### Values of density and mean nearest-neighbour distance in a set of crystals that contain hafnium

Below are PBE+D3(BJ) values of density and mean nearest-neighbour distance for 12 crystals that contain hafnium, all calculated with VASP 6.6.1. The calculations say nothing about whether every one of these crystals can be made. Some are purely hypothetical.

\begin{tabular}{lrrr}
\hline
crystal & structure & density (g/cm³) & mean nearest-neighbour distance (Å) \\
\hline
Hf3Te4 & R-3m & 9.24 & 2.839 \\
HfTe2 & C2/m & 8.39 & 2.869 \\
Hf3Ta2Te2Se8 & P3m1 & 8.35 & 2.663 \\
HfSbCl & P3m1 & 8.05 & 2.732 \\
Hf2TeSe3 & Cm & 7.83 & 2.694 \\
HfTaSe2S2 & P3m1 & 7.54 & 2.549 \\
ZrHf3Te2Se6 & Pm & 7.34 & 2.698 \\
ZrHfTiTe6 & R3 & 7.29 & 2.806 \\
Hf2TiSe6 & C2/m & 7.04 & 2.606 \\
Hf3SnS8 & P-3m1 & 5.78 & 2.546 \\
ZrHfNb2S8 & P2/m & 5.00 & 2.486 \\
ZrHfTiS6 & R3 & 4.60 & 2.463 \\
\hline
\end{tabular}

The highest density in the table belongs to Hf3Te4 (9.24 g/cm³), the lowest density to ZrHfTiS6 (4.60 g/cm³). In most cases, the larger the mean nearest-neighbour distance, the higher the density. Exceptions exist. One is ZrHfTiTe6, whose mean nearest-neighbour distance of 2.806 Å is larger than the 2.663 Å of Hf3Ta2Te2Se8, while its density of 7.29 g/cm³ is lower than the 8.35 g/cm³ of Hf3Ta2Te2Se8. A mean density of 5.73 g/cm³ holds for the 4 crystals that contain sulfur, compared with 7.94 g/cm³ for the remaining ones.